## Status of the minimum direct gaps calculations for crystals of space group P-4m2

In this round I calculated minimum direct gaps for 8 crystals of space group P-4m2 using PySCF with PBEsol, and I list the values here. Before these calculations, the structures had been relaxed with PBE. Unlike the other columns, the mean atomic mass needs no calculation beyond the formula.

```
crystal,mean atomic mass (u),minimum direct gap (eV)
CdZnS2,60,1.2
LuNbO4,55,1.8
Al2AsP,40,1.4
ZrTiO4,34,2.4
ScNbO4,34,2.0
AlInB2N4,27,1.7
ScAlN2,25,2.8
AlBN2,16,2.9
```

The minimum direct gap ranges from 1.2 eV for CdZnS2 to 2.9 eV for AlBN2. As far as I can see, the mean atomic mass tends to run against the minimum direct gap: where the minimum direct gap is larger, the mean atomic mass is usually lower. The trend does not hold for ZrTiO4 and AlInB2N4. Although the minimum direct gap of ZrTiO4 is larger (2.4 eV compared with 1.7 eV), its mean atomic mass of 34 u is higher than the 27 u of AlInB2N4. I split the table: the mean minimum direct gap is 2.5 eV for the 3 crystals that contain nitrogen and 1.8 eV for the remaining ones.